# Results for crystals that contain nickel: elastic constant C33 and mean nearest-neighbour distance

Calculated values of elastic constant C33 and mean nearest-neighbour distance for 10 crystals that contain nickel are given below. All runs used SevenNet-l3i5 in SevenNet 0.13.0.

| crystal | structure | C33 (GPa) | mean nearest-neighbour distance (Å) |
|---|---|---|---|
| Ni3PdPt2Si6 | P4mm | 354.42 | 2.378 |
| NiIrGe | P4/nmm | 403.61 | 2.380 |
| Co4Ni2Rh | R3m | 366.14 | 2.471 |
| TiAl3Ni3W | R3m | 275.53 | 2.475 |
| FeCo4Ni3 | P-6m2 | 388.83 | 2.481 |
| FeNi6Pt | P4/mmm | 293.56 | 2.487 |
| Ni2Cu3Rh3 | R-3m | 296.70 | 2.489 |
| Ni2Ge3 | P-3m1 | 133.23 | 2.493 |
| Al4CoNi2Pt | I4/mmm | 179.27 | 2.548 |
| TaGa2Ni | I4/mmm | 177.43 | 2.721 |

Crystals with a larger mean nearest-neighbour distance mostly had a lower elastic constant C33. FeCo4Ni3 and Ni3PdPt2Si6 were one exception. Although FeCo4Ni3 had the larger mean nearest-neighbour distance (2.481 Å, against 2.378 Å for Ni3PdPt2Si6), its elastic constant C33 of 388.83 GPa was higher than the 354.42 GPa of Ni3PdPt2Si6. Of the crystals in the table, NiIrGe had the highest elastic constant C33 (403.61 GPa) and Ni2Ge3 the lowest elastic constant C33 (133.23 GPa). The mean nearest-neighbour distance of FeNi6Pt (2.487 Å) was close to that of Ni2Ge3 (2.493 Å). Their elastic constant C33 still differed clearly, at 293.56 GPa against 133.23 GPa.